# Transverse speed of sound, minimum optical phonon frequency and shear modulus: calculated values for crystals of space group C2/m that contain oxygen

For 14 crystals of space group C2/m that contain oxygen, the transverse speed of sound, minimum optical phonon frequency and shear modulus were calculated with rigid-ion Morse in LAMMPS. The results are listed in the table below.

| crystal | transverse speed of sound (km/s) | min. optical phonon at Γ (cm⁻¹) | shear modulus (GPa) |
|---|---|---|---|
| Ba2Sn3O8 | 2.394 | 81.8 | 34 |
| MgTiO3 | 3.275 | 112.2 | 38 |
| Sr3Ca2O5 | 3.298 | 103.0 | 49 |
| Ca2Ge3O8 | 3.562 | 102.2 | 58 |
| SrCa4O5 | 3.939 | 121.7 | 59 |
| Sr4GeSnO8 | 3.246 | 97.3 | 60 |
| Mg4ZrSiO8 | 4.123 | 67.8 | 62 |
| BaZr2O5 | 3.506 | 43.5 | 66 |
| Al4SnO8 | 4.415 | 153.5 | 86 |
| Al4GeO8 | 4.870 | 175.7 | 98 |
| Al4SiO8 | 5.237 | −90.4 | 100 |
| Mg4ZnO5 | 4.912 | 162.2 | 103 |
| MgZn4O5 | 4.086 | 147.2 | 111 |
| Si2GeSnO8 | 4.940 | −185.6 | 134 |

In this set of crystals, minimum optical phonon frequency and transverse speed of sound appear to be unrelated. In the table, a negative frequency denotes an imaginary frequency. An imaginary frequency shows that the structure is not stable in this form.